The table below covers 7 crystals that contain germanium. For each one it gives the band gap and effective electron mass as I computed them with PBEsol in CP2K 2026.2. The crystal structures come from a prior PBE relaxation.

| crystal | band gap (eV) | electron mass (mₑ) |
|---|---|---|
| Ge2Sn3O10 (Cmmm) | 0.5 | 0.145 |
| Ge3N4 (P31c) | 2.0 | 0.242 |
| Li4Ge2Se5S (P1) | 1.6 | 0.355 |
| YInSiGeO7 (P1) | 3.0 | 0.390 |
| ZrSi2GeO8 (I-4) | 2.1 | 0.396 |
| ZrSiGeO6 (P2) | 4.4 | 0.780 |
| Hf2SiGeO8 (I-4) | 4.3 | 1.191 |

Of all the entries, ZrSiGeO6 comes out with the largest band gap (4.4 eV), while the smallest band gap belongs to Ge2Sn3O10 (0.5 eV). I see a tendency for a larger band gap to come with a larger effective electron mass, with a few entries that don't follow it. One case that doesn't fit is Ge3N4 compared with Li4Ge2Se5S. The band gap of Ge3N4 is 2.0 eV and that of Li4Ge2Se5S is 1.6 eV, but the effective electron mass of Ge3N4 (0.242 mₑ) is smaller than the 0.355 mₑ of Li4Ge2Se5S. I get a mean band gap of 3.5 eV for the 4 crystals that contain silicon and 1.4 eV for all others.